Net spin moment per atom, formation energy and volume per atom across crystals that contain iron

Below are calculated net spin moment per atom, formation energy and volume per atom for 8 crystals that contain iron. Method: PBE, program: VASP 6.6.1. The mean atomic mass column isn't a calculated result. It follows directly from the formula.

| crystal | net moment per atom (μB) | mean atomic mass (u) | formation energy (eV/atom) | volume per atom (Å³) |
|---|---|---|---|---|
| YFe4P2 (P4_2/mnm) | 0.5 | 53.5 | −0.70 | 12.7 |
| Y3CdFeAu4 (R-3) | 0.3 | 135.9 | −0.55 | 21.7 |
| Lu5Fe2C7 (Cmmm) | 0.0 | 76.5 | −0.31 | 12.8 |
| Fe2IrB2 (Pnnm) | 0.8 | 65.1 | −0.29 | 9.6 |
| CrFe2As6 (P2/m) | 0.2 | 68.1 | −0.20 | 15.9 |
| Fe3Pt2 (Immm) | 1.8 | 111.5 | −0.16 | 13.6 |
| Ta2Fe7Mo4 (R-3m) | 0.0 | 87.4 | −0.11 | 13.3 |
| LuFe2Co2Pb2 (Pnnm) | 1.0 | 117.0 | 0.19 | 18.2 |

Formation energy and net spin moment per atom show no clear connection in this set of crystals.